# Calculated maximum zone-centre phonon frequency without LO shift and longitudinal speed of sound of crystals of space group Cmmm

The calculations used MACE-MPA-0 as implemented in MACE. They were carried out for 8 crystals of space group Cmmm. The table gives the resulting maximum zone-centre phonon frequency without LO shift and longitudinal speed of sound.

```
crystal     max. phonon at Γ, no LO shift (cm⁻¹)  longitudinal speed of sound (km/s)
TaW                                        179.5                                 4.9
TaMo                                       208.3                                 5.2
TaCr                                       221.1                                 5.3
Fe5Ni                                      250.5                                 6.0
Al2CoCuRu2                                 329.1                                 6.1
HfNbO4                                     637.0                                 6.5
NbIr2RuO8                                  690.7                                 6.1
LuNbO4                                     755.2                                 6.3
```

The longitudinal speed of sound ranges from 4.9 km/s for TaW to 6.5 km/s for HfNbO4. In most pairs of crystals, the one with the higher maximum zone-centre phonon frequency without LO shift also has the higher longitudinal speed of sound.

NbIr2RuO8 does not fit this pattern when set beside HfNbO4. Its maximum zone-centre phonon frequency without LO shift is higher, 690.7 cm⁻¹ against 637.0 cm⁻¹. Its longitudinal speed of sound is lower, 6.1 km/s against 6.5 km/s. The mean longitudinal speed of sound is 5.1 km/s for the 3 crystals that contain tantalum. For the rest it is 6.2 km/s.